### Data on point defects in crystals that contain nitrogen: maximum gap near the Fermi level and defect formation energy

This table gives maximum gap near the Fermi level and defect formation energy for 14 point defects in crystals that contain nitrogen. They were computed in VASP 6.6.1 at the PBEsol level.

```
crystal     crystal structure                                               defect  max. gap near the Fermi level (eV)  defect formation energy (eV)
Al3GaB2N6                  Cm     Ga-on-B antisite (site 1 of 2), cell of 36 atoms                                3.80                          0.84
TiSiN2O                    Cc                  Si-on-Ti antisite, cell of 40 atoms                                2.45                          0.47
Si2Ge3SnN8               Imm2                    Li interstitial, cell of 29 atoms                                1.92                          2.75
Ge3N4                   I-43d                    Li interstitial, cell of 29 atoms                                1.81                          2.38
Sc3In2N5                 R-3m           Sc vacancy (site 2 of 2), cell of 29 atoms                                1.74                          9.41
Si3Ge3N8                   R3           N vacancy (next to 3 Si), cell of 27 atoms                                1.66                          5.37
MgGa2GeN4                 I-4                         Mg vacancy, cell of 39 atoms                                1.44                          6.53
ScInN2                   P2/m    Sc-on-In antisite (site 2 of 2), cell of 24 atoms                                1.22                         −4.37
InAlN2                   P3m1                  Al-on-In antisite, cell of 36 atoms                                1.10                         −3.24
YSc2In2N5                R-3m           N vacancy (next to 6 Sc), cell of 29 atoms                                0.83                          4.02
Hf3N4                   Fd-3m                     H interstitial, cell of 29 atoms                                0.76                          0.74
Ga2InN3                P6_3mc  N vacancy (next to 1 Ga and 3 In), cell of 35 atoms                                0.69                          1.53
Al2GaIn2N5                R3m    In-on-Al antisite (site 1 of 2), cell of 30 atoms                                0.62                          2.69
Sc2InN3                 P-3m1  N vacancy (next to 3 In and 3 Sc), cell of 23 atoms                                0.61                          2.36
```

Within this table, the defect formation energy does not follow the maximum gap near the Fermi level in any clear way. Only neutral defects are considered. Atoms removed or added are exchanged with the pure elements.